For 7 point defects in crystals that contain fluorine, the maximum shift of a host atom and defect formation energy were calculated with PET-OMat-S in UPET. The results are listed in the table below.

| crystal | crystal structure | defect | max. shift of a host atom (Å) | defect formation energy (eV) |
|---|---|---|---|---|
| LiF | rock salt | F interstitial, cell of 33 atoms | 0.902 | 7.6 |
| CsCdF3 | cubic perovskite | Cd vacancy, cell of 39 atoms | 0.194 | 6.7 |
| Rb2Zr3OF12 | R-3m | Rb vacancy (site 3 of 3), cell of 35 atoms | 0.473 | 5.5 |
| Cs2SiF6 | Fm-3m | Cs vacancy, cell of 35 atoms | 0.122 | 4.9 |
| AlF3 | ReO3 type | F vacancy, cell of 31 atoms | 0.053 | 2.1 |
| Ta2F | Fmmm | Ta vacancy, cell of 35 atoms | 0.360 | 1.6 |
| Cu2NF | P-4m2 | N vacancy, cell of 31 atoms | 0.516 | −1.8 |

Here the defect formation energy and the maximum shift of a host atom do not vary together in any recognizable way. The defect formation energy is highest for the F interstitial in LiF (7.6 eV) and lowest for the N vacancy in Cu2NF (−1.8 eV). The defects are neutral, and their energies refer to atoms exchanged with the pure elements.